## Computed change in volume per atom and distance to the site's neighbours of point defects in crystals that contain oxygen

13 point defects in crystals that contain oxygen, each with its change in volume per atom and distance to the site's neighbours. The numbers come from my SevenNet-l3i5 calculations in SevenNet.

```
crystal    crystal structure                      defect  change in volume (%)  mean distance to neighbours (Å)
InBO3                   R-3c  Cl-doped, cell of 40 atoms                   4.2                             1.83
TiO2                I4_1/amd                    5.56% Pd                   0.4                             2.01
Al2O3                   R-3c  Sn-doped, cell of 40 atoms                   3.9                             2.12
NaNbO3                   R3c                      25% Zn                  -3.5                             2.39
WO3                   P6/mmm                    16.7% Ta                   1.3                             1.98
IrO2                  rutile                      25% Sb                   3.8                             2.04
ZnCO3                   R-3c  Sb-doped, cell of 40 atoms                   4.9                             2.30
CdSnO3                  C2/m                     16.7% N                   2.4                             2.23
BaAlBO3F2              P-62c  La-doped, cell of 48 atoms                  -2.4                             2.79
In2O3                   R-3c                    12.5% Si                  -4.5                             1.87
Li2O                    Pnma  Rb-doped, cell of 48 atoms                   8.5                             2.52
ScAlIn2O6                 R3  Pb-doped, cell of 40 atoms                   1.7                             2.32
ZnSb2O4             P4_2/mbc   B-doped, cell of 28 atoms                  -5.2                             2.02
```

The change in volume per atom does not track the distance to the site's neighbours here, as far as I can see. 3 crystals contain aluminium. Their distance to the site's neighbours averages 2.41 Å, against 2.12 Å for the remaining ones.